Calculated formation energy and density of states near the Fermi level, crystals that contain tantalum

The following table holds formation energy and density of states near the Fermi level of 16 crystals that contain tantalum, as computed with r2SCAN in GPAW. The mean atomic mass is not a calculated result. It follows directly from the formula.

| crystal | mean atomic mass (u) | formation energy (eV/atom) | DOS within 0.2 eV of the Fermi level (states/eV per atom) |
|---|---|---|---|
| TaW (P3m1) | 182.4 | 0.345 | 0.822 |
| TaW2MoC4 (Amm2) | 86.6 | −0.239 | 0.359 |
| Ta2NbC3 (P-62m) | 81.8 | −0.251 | 0.553 |
| TiTaSiGe (Pmm2) | 82.4 | −0.337 | 0.483 |
| Ti2TaNbSi4 (Pmm2) | 60.2 | −0.416 | 0.484 |
| Ta2Se5 (Cmmm) | 108.1 | −0.489 | 0.571 |
| Ta2B (I4/mcm) | 124.2 | −0.573 | 0.431 |
| TaC (P6_3/mmc) | 96.5 | −0.590 | 0.414 |
| Ti2TaPd3Ge3 (Amm2) | 90.4 | −0.603 | 0.448 |
| TaNb2VC2 (Cm) | 73.6 | −0.605 | 0.314 |
| Ta2Nb3P5 (Immm) | 79.5 | −0.638 | 0.627 |
| TaW2MoP4 (Amm2) | 96.1 | −0.653 | 0.365 |
| Ta2Nb4C3 (Cm) | 85.5 | −0.666 | 0.241 |
| TaWN2 (Imm2) | 98.2 | −0.761 | 0.339 |
| TaO2 (I4_1/amd) | 71.0 | −2.768 | 0.214 |
| CsLaTa2O6 (Fm-3m) | 73.0 | −2.854 | 0.299 |

TaW has the highest formation energy in the table, at 0.345 eV/atom, and CsLaTa2O6 the lowest, at −2.854 eV/atom. We see a general tendency for a higher density of states near the Fermi level to go with a higher formation energy. Not every pair follows the pattern. For Ta2Nb3P5 and TaW2MoC4, the densities of states near the Fermi level are 0.627 states/eV per atom and 0.359 states/eV per atom, so Ta2Nb3P5 has the higher density of states near the Fermi level, yet the formation energies are −0.638 eV/atom and −0.239 eV/atom, and the formation energy of Ta2Nb3P5 is the lower one.